Here we collect 16 crystals of two elements and list their transverse speed of sound and Young's modulus. All values were calculated with PBE, using GPAW.

```
crystal   structure  transverse speed of sound (km/s)  Young's modulus (GPa)
Si3N4        P6_3/m                               6.2                  302.0
ScSi3    Cu3Au type                               3.6                  114.6
RuSi          P2_13                               3.5                  259.0
CdSe       wurtzite                               1.7                   40.6
AgAu           R-3m                               1.3                   70.5
Nb3Au         Pm-3n                               2.4                  176.6
ZrHf        WC type                               2.2                  120.1
MnF2       P4_2/mnm                               2.6                   72.0
CdS        wurtzite                               1.9                   47.4
Sn3As4        P-43m                               2.0                   52.6
NaBi         P4/mmm                               1.5                   38.5
InAs       wurtzite                               2.2                   63.4
ScS       rock salt                               3.9                  139.7
HgTe       wurtzite                               1.3                   34.0
AgPt         P4/mmm                               1.7                  114.9
MnSe       wurtzite                               1.8                   37.0
```

The Young's modulus runs from 34.0 GPa for HgTe up to 302.0 GPa for Si3N4. You will see that transverse speed of sound and Young's modulus tend to rise together: where the transverse speed of sound is higher, the Young's modulus is mostly higher as well. A counterexample is MnSe, which has a higher transverse speed of sound than AgAu (1.8 km/s against 1.3 km/s) and still a Young's modulus that is lower (37.0 GPa against 70.5 GPa).